Crystals of space group Aem2 that contain germanium and their Poisson's ratio and lattice parameter a

Each row is one of 7 crystals of space group Aem2 that contain germanium. The columns give the Poisson's ratio and lattice parameter a. These are calculated values (PET-OMat-S, UPET).

```
crystal	Poisson's ratio	a (Å)
MgGePb2N4	0.3792	7.24
Zn2GeSnAs4	0.2642	8.27
CuAgHgGeSe4	0.3530	8.33
Cd2GeSnAs4	0.2935	8.63
Ag2HgGeTe3Se	0.3494	8.95
Hf3TaSiGe	0.2284	9.09
VMoSi2Ge2	0.1934	9.17
```

Compare the Poisson's ratio and lattice parameter a columns. Mostly, where the Poisson's ratio is higher, the lattice parameter a is smaller. The trend is not strict. For Ag2HgGeTe3Se the Poisson's ratio is 0.3494, for Zn2GeSnAs4 it is 0.2642. So Ag2HgGeTe3Se has the higher Poisson's ratio. But the lattice parameter a of Ag2HgGeTe3Se (8.95 Å) is larger than that of Zn2GeSnAs4 (8.27 Å). Of all crystals in the table, VMoSi2Ge2 has the largest lattice parameter a (9.17 Å). MgGePb2N4 has the smallest lattice parameter a (7.24 Å).